I used the unnamed code with r2SCAN+rVV10 to calculate the density of states near the Fermi level and substitution energy of the 15 nickel-doped crystals in this table.

\begin{tabular}{lrrrr}
\hline
crystal & crystal structure & defect & DOS within 0.4 eV of the Fermi level (states/eV per atom) & substitution energy (eV) \\
\hline
Cr3Rh & Pm-3n & Ni-doped, cell of 32 atoms & 1.32 & -0.02 \\
CuPt7 & Fm-3m & Ni-doped, cell of 32 atoms & 1.11 & -0.05 \\
Ru & fcc & Ni-doped, cell of 27 atoms & 0.99 & 0.21 \\
PtMo3 & Pm-3n & Ni-doped, cell of 32 atoms & 0.96 & 0.60 \\
FePt3 & P4/mmm & Ni-doped, cell of 32 atoms & 0.76 & 0.92 \\
Hf4Co7Ge6 & Im-3m & Ni-doped, cell of 34 atoms & 0.51 & 0.06 \\
CaLiSn & P-6m2 & Ni-doped, cell of 36 atoms & 0.48 & 1.33 \\
VMoN2 & P6\_3/mmc & Ni-doped, cell of 32 atoms & 0.42 & 4.83 \\
Au2PdSn3 & R-3c & Ni-doped, cell of 24 atoms & 0.35 & 0.77 \\
PtSn2 & fluorite & Ni-doped, cell of 24 atoms & 0.33 & 0.95 \\
AlPd & CsCl type & Ni-doped, cell of 32 atoms & 0.33 & 0.63 \\
Cu3Au & Cu3Au type & Ni-doped, cell of 32 atoms & 0.30 & 0.15 \\
YGa5Co & P4/mmm & Ni-doped, cell of 28 atoms & 0.30 & -0.23 \\
CuSn & NiAs type & Ni-doped, cell of 32 atoms & 0.28 & -0.55 \\
WSi2 & I4/mmm & Ni-doped, cell of 27 atoms & 0.15 & 2.10 \\
\hline
\end{tabular}

Set side by side, the densities of states near the Fermi level and substitution energies of these crystals show no clear pattern.